### Calculated change in volume per atom and density of states near the Fermi level for point defects in crystals that contain cadmium

All 6 point defects in crystals that contain cadmium in the table were run with PBEsol in VASP, and the columns give change in volume per atom and density of states near the Fermi level.

\begin{tabular}{lrrrr}
\hline
crystal & crystal structure & defect & change in volume (\%) & DOS within 0.4 eV of the Fermi level (states/eV per atom) \\
\hline
CdPt3 & Cu3Au type & Pb-doped, cell of 32 atoms & 0.9 & 0.80 \\
CdAuSn2 & P-3m1 & Pb-doped, cell of 36 atoms & 1.6 & 0.36 \\
LiLaCdP2 & Pmmm & 16.7\% Ga & -0.7 & 0.29 \\
Cd & hcp & 6.25\% Li & -1.4 & 0.29 \\
Cd3Au & Cu3Au type & Pt-doped, cell of 32 atoms & -0.8 & 0.25 \\
CdSnP2 & R3m & Ag-doped, cell of 28 atoms & -1.2 & 0.19 \\
\hline
\end{tabular}

There is a tendency for change in volume per atom and density of states near the Fermi level to rise together: where the change in volume per atom is larger, the density of states near the Fermi level is usually higher too. Not every crystal follows the trend. For Pt-doped Cd3Au the change in volume per atom is −0.8 %, larger than the −1.4 % of Cd with 6.25% Li, and still its density of states near the Fermi level (0.25 states/eV per atom) is lower than that of Cd with 6.25% Li (0.29 states/eV per atom). Pb-doped CdAuSn2 has the largest change in volume per atom here (1.6 %), and Cd with 6.25% Li the smallest (−1.4 %).